# Crystals that contain sulfur and their mean nearest-neighbour distance, elastic constant C12, elastic constant C11 and elastic constant C13

For 16 crystals that contain sulfur we compute the mean nearest-neighbour distance, elastic constant C12, elastic constant C11 and elastic constant C13 with PBE+D3(BJ), using CP2K, and collect the results in the table below.

<table>
<tr><th>crystal</th><th>mean nearest-neighbour distance (Å)</th><th>C12 (GPa)</th><th>C11 (GPa)</th><th>C13 (GPa)</th></tr>
<tr><td>Bi2SO2 (I4/mmm)</td><td>2.5056</td><td>75</td><td>169.7</td><td>43</td></tr>
<tr><td>CdS (wurtzite)</td><td>2.5511</td><td>49</td><td>79.1</td><td>43</td></tr>
<tr><td>Cd2SeS (R3m)</td><td>2.5724</td><td>44</td><td>79.2</td><td>39</td></tr>
<tr><td>Cd4TeSe2S (P3m1)</td><td>2.6439</td><td>42</td><td>63.7</td><td>35</td></tr>
<tr><td>GeSeS (P3m1)</td><td>2.4903</td><td>40</td><td>137.0</td><td>16</td></tr>
<tr><td>Mg2SeS (R3m)</td><td>2.4906</td><td>39</td><td>77.8</td><td>37</td></tr>
<tr><td>BaBiS2Br (I4mm)</td><td>2.9489</td><td>37</td><td>53.4</td><td>8</td></tr>
<tr><td>Cd3SeS2 (I-4m2)</td><td>2.5670</td><td>36</td><td>82.0</td><td>50</td></tr>
<tr><td>Zn3SeS2 (I-4m2)</td><td>2.3605</td><td>35</td><td>121.9</td><td>59</td></tr>
<tr><td>CdHgTeS (P-4m2)</td><td>2.6474</td><td>30</td><td>72.2</td><td>42</td></tr>
<tr><td>BiSbS3 (R3m)</td><td>2.7538</td><td>28</td><td>102.3</td><td>25</td></tr>
<tr><td>Al2SeS (P-6m2)</td><td>2.3837</td><td>27</td><td>105.5</td><td>12</td></tr>
<tr><td>Al2SeS (R3m)</td><td>2.3837</td><td>27</td><td>106.5</td><td>12</td></tr>
<tr><td>GaInSeS (P-6m2)</td><td>2.5161</td><td>24</td><td>82.7</td><td>12</td></tr>
<tr><td>In2SeS (R3m)</td><td>2.6046</td><td>23</td><td>69.8</td><td>15</td></tr>
<tr><td>K2BaS2 (P-3m1)</td><td>3.1013</td><td>19</td><td>47.8</td><td>20</td></tr>
</table>

The elastic constant C11 spans a range from 47.8 GPa for K2BaS2 to 169.7 GPa for Bi2SO2. A larger mean nearest-neighbour distance tends to go with a lower elastic constant C11 in this table.

BiSbS3 and Mg2SeS depart from the trend. With a mean nearest-neighbour distance of 2.7538 Å, BiSbS3 exceeds Mg2SeS (2.4906 Å), yet the elastic constant C11 of BiSbS3, 102.3 GPa, is higher than that of Mg2SeS, 77.8 GPa. A comparison of Bi2SO2 with Al2SeS (P-6m2) gives one more exception. The mean nearest-neighbour distance is larger for Bi2SO2 (2.5056 Å) than for Al2SeS (P-6m2) (2.3837 Å), but the elastic constant C11 is higher for Bi2SO2 (169.7 GPa) than for Al2SeS (P-6m2) (105.5 GPa). The mean nearest-neighbour distance hardly separates GeSeS from GaInSeS (2.4903 Å against 2.5161 Å), but the elastic constant C11 does: 137.0 GPa for GeSeS, 82.7 GPa for GaInSeS.